Below are the calculated density of states near the Fermi level and work function of 14 films that contain tantalum. All values were obtained with PBEsol in GPAW.

| crystal | crystal structure | film | DOS within 0.2 eV of the Fermi level (states/eV per atom) | work function (eV) |
|---|---|---|---|---|
| Ta3Ga2(100) | P4/mbm | 10.2 Å | 0.663 | 4.46 |
| Ta3Co2Mo(110) | Fmm2 | 6.4 Å | 1.164 | 4.50 |
| Ta6Nb3P2N7(10-10) | – | 14 Å, P at the surface | 0.353 | 4.94 |
| Ta2V3Si(10-10) | P6_3/mmc | 12.7 Å | 1.049 | 4.37 |
| Ti10Ta5Bi3P2(110) | – | 12 Å, P at the surface | 0.921 | 4.07 |
| TaVN2(100) | Imm2 | 4.3 Å | 0.977 | 4.04 |
| TaVB4(10-11) | – | 8 Å, Ta at the surface | 0.297 | 4.44 |
| Ta2NbSi2Ge2C2(001) | – | 13 Å, C at the surface | 0.420 | 3.52 |
| YTaSi2(010) | Pmc2_1 | 15.9 Å | 0.489 | 3.28 |
| TaW6(001) | C2/m | 7.0 Å | 0.775 | 4.15 |
| Ti3Ta2AlC3(11-20) | – | 9 Å, Al at the surface | 0.594 | 3.86 |
| TaW(100) | – | 11 Å, W at the surface | 0.957 | 4.15 |
| TaNb3N4(11-20) | P-6m2 | 4.4 Å | 0.716 | 4.09 |
| TaVRu2(110) | P4/mmm | 4.1 Å | 1.264 | 4.55 |

Sorting by the work function does not bring the density of states near the Fermi level into any recognizable order. For the 3 crystals that contain silicon, the mean work function is 3.72 eV. For the remaining crystals it is 4.30 eV. Ta6Nb3P2N7(10-10) shows the largest work function, 4.94 eV, while YTaSi2(010) shows the smallest work function, 3.28 eV.